Maximum shift of a host atom and defect formation energy of point defects in crystals that contain germanium

All 7 point defects in crystals that contain germanium in the table were run with r2SCAN in VASP 6.6.1, and the columns give maximum shift of a host atom and defect formation energy.

```
crystal     crystal structure                               defect  max. shift of a host atom (Å)  defect formation energy (eV)
Si4Ge5Sn2C                 Cm    Ge interstitial, cell of 25 atoms                           0.53                          3.18
GeSnTeSe                  R3m  Te-on-Sn antisite, cell of 28 atoms                           0.24                          1.83
Si3Ge5                   P3m1    Kr interstitial, cell of 33 atoms                           2.46                          6.29
GeSb2Te4                 R-3m  Te-on-Ge antisite, cell of 28 atoms                           0.12                          0.15
Si4GeC3                  Pmm2    Cu interstitial, cell of 33 atoms                           0.57                          3.00
GeTe                rock salt         Te vacancy, cell of 31 atoms                           0.02                          2.46
Ge                       Ia-3    Ar interstitial, cell of 33 atoms                           1.54                          3.92
```

Of all entries, the Kr interstitial in Si3Ge5 shows the largest maximum shift of a host atom, 2.46 Å, and the Te vacancy in GeTe the smallest, 0.02 Å. In general, a larger maximum shift of a host atom comes with a higher defect formation energy in this table. An exception shows up with the Te-on-Sn antisite in GeSnTeSe, whose maximum shift of a host atom of 0.24 Å is larger than that of the Te vacancy in GeTe (0.02 Å). Its defect formation energy, 1.83 eV, is nonetheless lower than the 2.46 eV of the Te vacancy in GeTe. If you take the 3 crystals that contain tellurium, their maximum shift of a host atom averages 0.13 Å, while the rest come to 1.27 Å.